**Computed data for crystals of space group P6_3/mmc: volume per atom and density**

For 12 crystals of space group P6_3/mmc, the table gives the volume per atom and density as calculated with revPBE in SIESTA. The mean atomic mass follows from the formula and is not a calculated result.

```
crystal,volume per atom (Å³),density (g/cm³),mean atomic mass (u)
InAu2,20.45,13.77,170
InAg2,20.69,8.84,110
Ta3AlC2,13.49,12.19,99
LiAg3,17.49,7.85,83
K3Bi,48.26,2.81,82
InCu2,16.22,8.25,81
MoN,10.20,8.95,55
Nb3AlC2,13.68,6.67,55
Zr3AlC2,16.21,5.54,54
LuAlO3,11.86,7.00,50
Ti3AlC2,12.95,4.16,32
Si,20.87,2.23,28
```

A higher mean atomic mass mostly goes with a higher density. K3Bi runs against this tendency: its mean atomic mass is higher than that of LuAlO3 (82 u vs. 50 u), but its density is lower (2.81 g/cm³ vs. 7.00 g/cm³). The lower density of K3Bi relative to LuAlO3, despite heavier atoms, follows from its larger volume per atom: 48.26 Å³ for K3Bi and 11.86 Å³ for LuAlO3. Averaged over the 3 crystals that contain indium, the density is 10.29 g/cm³. The remaining crystals average 6.38 g/cm³.